## Table of density, formation energy and mean nearest-neighbour distance for crystals of three elements

VASP 6.6.1 was used with r2SCAN to calculate the density, formation energy and mean nearest-neighbour distance of 11 crystals of three elements. The table gives the results. The mean atomic mass was worked out from the formula. The calculations did not produce it.

| crystal | mean atomic mass (u) | density (g/cm³) | formation energy (eV/atom) | mean nearest-neighbour distance (Å) |
|---|---|---|---|---|
| Ca2MgS3 (Immm) | 33.4 | 2.6 | -2.16 | 2.7144 |
| MgCdS2 (P3m1) | 50.2 | 3.5 | -1.22 | 2.4755 |
| ScPO4 (I4_1/amd) | 23.3 | 3.7 | -3.22 | 1.6393 |
| Al4SbAs3 (Amm2) | 56.8 | 3.9 | -0.50 | 2.4860 |
| Y3GaC (Pm-3m) | 69.7 | 5.1 | -0.66 | 2.6285 |
| Li2AgSb (F-43m) | 60.9 | 5.6 | -0.53 | 2.8584 |
| Ti3MoN2 (Imm2) | 44.6 | 5.9 | -1.19 | 2.0258 |
| MgHg3S4 (Pm) | 94.3 | 6.2 | -0.55 | 2.5096 |
| Pb8Se5S3 (Pmmm) | 134.3 | 7.8 | -0.67 | 3.0349 |
| LiAuSb (P4_222) | 108.6 | 8.0 | -0.27 | 2.7860 |
| W3Mo5N8 (Cm) | 71.5 | 11.7 | -0.46 | 2.1544 |

The density is highest for W3Mo5N8 and lowest for Ca2MgS3. The values are 11.7 g/cm³ and 2.6 g/cm³. The mean atomic mass tends to follow the density. It is mostly higher where the density is higher.

Ti3MoN2 is an exception. Its density is higher than that of Al4SbAs3, 5.9 g/cm³ against 3.9 g/cm³. Yet its mean atomic mass is lower, 44.6 u against 56.8 u. Al4SbAs3 is less dense than Ti3MoN2 despite its heavier atoms. The explanation lies in the room they take. Each atom of Al4SbAs3 occupies 24.455 Å³. Each atom of Ti3MoN2 occupies 12.472 Å³. Since density is mass per atom over volume per atom, this settles it. W3Mo5N8 and Pb8Se5S3 form another exception. W3Mo5N8 has the higher density, 11.7 g/cm³ against 7.8 g/cm³. Its mean atomic mass is nonetheless lower, 71.5 u against 134.3 u. The heavier atoms belong to Pb8Se5S3. So does the lower density. More room per atom explains this: 28.462 Å³ for Pb8Se5S3, 10.165 Å³ for W3Mo5N8. Density equals mean atomic mass over volume per atom. Averaged over the 3 crystals that contain magnesium, the density is 4.1 g/cm³. Averaged over the others, it is 6.5 g/cm³.